Minimum direct gap, electron affinity and ionisation energy were calculated for 10 films that contain oxygen with LDA in SIESTA and are collected below. Structures relaxed beforehand with PBEsol.

| crystal | crystal structure | film | minimum direct gap (eV) | electron affinity (eV) | ionisation energy (eV) |
|---|---|---|---|---|---|
| ZrTiO4(001) | P2/c | 5.1 Å | 2.550 | 3.395 | 5.9 |
| Mg4ZnO5(010) | Immm | 6.3 Å | 2.945 | 2.164 | 5.1 |
| Ba2ZnO3(001) | C2/c | 18.7 Å | 2.572 | 1.284 | 3.8 |
| MgZnO2(100) | Pmmn | 7.5 Å | 0.681 | 4.016 | 4.7 |
| ZrZnO3(11-20) | R3c | 7.9 Å | 3.267 | 3.258 | 6.5 |
| HfO2(010) | P2_1/c | 5.2 Å | 2.287 | 1.725 | 4.0 |
| CsNa3O2(100) | C2/m | 20.1 Å | 1.351 | 1.387 | 2.7 |
| MgGeO3(001) | C2/m | 6.2 Å | 2.813 | 4.417 | 7.2 |
| HfSiO4(110) | I4_1/amd | 11.6 Å | 4.453 | 3.690 | 8.1 |
| MgZn2CdO4(11-20) | P3m1 | 5.0 Å | 1.460 | 4.220 | 5.7 |

Crystals with a higher ionisation energy mostly have a larger minimum direct gap as well. Counterexample: ionisation energy of MgZn2CdO4(11-20) is higher than that of Ba2ZnO3(001) (5.7 eV, 3.8 eV), yet the minimum direct gap of MgZn2CdO4(11-20) is smaller (1.460 eV, 2.572 eV). The largest minimum direct gap belongs to HfSiO4(110) (4.453 eV) and the smallest to MgZnO2(100) (0.681 eV).